## Data brief: work function and density of states near the Fermi level of films with (001) faces

Below are work function and density of states near the Fermi level of 9 films with (001) faces. None of the values is measured. They were computed in GPAW 26.7.0 with RPBE. The geometries are PBEsol-relaxed.

```
crystal      crystal structure                    film  work function (eV)  DOS within 0.2 eV of the Fermi level (states/eV per atom)
TiGaN2(001)                  –  8 Å, Ti at the surface                 2.2                                                       0.41
Co(001)                    fcc                   3.5 Å                 3.2                                                       1.22
NbC(001)             rock salt                  11.1 Å                 3.5                                                       0.36
PbBi(001)            rock salt                  16.0 Å                 3.9                                                       0.73
TiSi(001)                 Pnma                   7.4 Å                 4.0                                                       1.03
BeAu(001)                P2_13                  11.6 Å                 4.0                                                       0.20
FeB(001)                     –   7 Å, B at the surface                 4.8                                                       0.78
Au(001)                    fcc                  10.2 Å                 4.8                                                       0.26
NbPt2(001)                Immm                   4.2 Å                 5.3                                                       1.03
```

For density of states near the Fermi level, Co(001) leads with 1.22 states/eV per atom. BeAu(001) comes last with 0.20 states/eV per atom. There is no clear pattern between the density of states near the Fermi level and the work function in this data.